Using G0W0@HSE06 in VASP, we calculated the band gaps of 19 crystals that contain sulfur, and the results are collected in the table below. Each structure had first been relaxed with r2SCAN, a separate method from that used for the calculations themselves. The mean atomic mass needs no calculation of this kind, as it follows from the formula alone.

```json
[
  {"crystal": "MgS (P6_3mc)", "band gap (eV)": 5.57, "mean atomic mass (u)": 28.2},
  {"crystal": "NaGaHg2Se3S (Cm)", "band gap (eV)": 1.45, "mean atomic mass (u)": 95.4},
  {"crystal": "CdS (P6_3mc)", "band gap (eV)": 2.40, "mean atomic mass (u)": 72.2},
  {"crystal": "Ga2TeS2 (I4_1md)", "band gap (eV)": 3.76, "mean atomic mass (u)": 66.2},
  {"crystal": "KIrS2 (P-3m1)", "band gap (eV)": 2.57, "mean atomic mass (u)": 73.9},
  {"crystal": "LaSO (Cmce)", "band gap (eV)": 3.33, "mean atomic mass (u)": 62.3},
  {"crystal": "TeSO6 (R-3)", "band gap (eV)": 3.80, "mean atomic mass (u)": 32.0},
  {"crystal": "Ga2InAg3S6 (C2/m)", "band gap (eV)": 2.19, "mean atomic mass (u)": 64.2},
  {"crystal": "MgZnS2 (R3m)", "band gap (eV)": 4.31, "mean atomic mass (u)": 38.5},
  {"crystal": "SiS2 (I-42d)", "band gap (eV)": 4.86, "mean atomic mass (u)": 30.7},
  {"crystal": "HfSnS4 (I-4)", "band gap (eV)": 3.30, "mean atomic mass (u)": 70.9},
  {"crystal": "Al2TeS2 (I4_1md)", "band gap (eV)": 4.35, "mean atomic mass (u)": 49.1},
  {"crystal": "NaIrS2 (P-3m1)", "band gap (eV)": 2.40, "mean atomic mass (u)": 69.8},
  {"crystal": "LiGaSeS (I2_12_12_1)", "band gap (eV)": 4.48, "mean atomic mass (u)": 46.9},
  {"crystal": "InAgS2 (R-3m)", "band gap (eV)": 2.31, "mean atomic mass (u)": 71.7},
  {"crystal": "InCu2BS4 (I-4)", "band gap (eV)": 2.34, "mean atomic mass (u)": 47.6},
  {"crystal": "CdAg2SnS4 (Ama2)", "band gap (eV)": 1.17, "mean atomic mass (u)": 71.9},
  {"crystal": "ZnCd3S4 (P3m1)", "band gap (eV)": 2.62, "mean atomic mass (u)": 66.4},
  {"crystal": "CuInS2 (I-42d)", "band gap (eV)": 0.98, "mean atomic mass (u)": 60.6}
]
```

A larger band gap tends to go with a lower mean atomic mass in this table. The comparison of KIrS2 with CuInS2 goes against the trend. With 2.57 eV to 0.98 eV, KIrS2 has the larger band gap, but with 73.9 u to 60.6 u, its mean atomic mass is the higher of the two. MgS has the largest band gap in the table, 5.57 eV, and CuInS2 the smallest band gap, 0.98 eV. Among the 4 crystals that contain indium, the mean band gap comes to 1.96 eV, whereas the other crystals average 3.36 eV.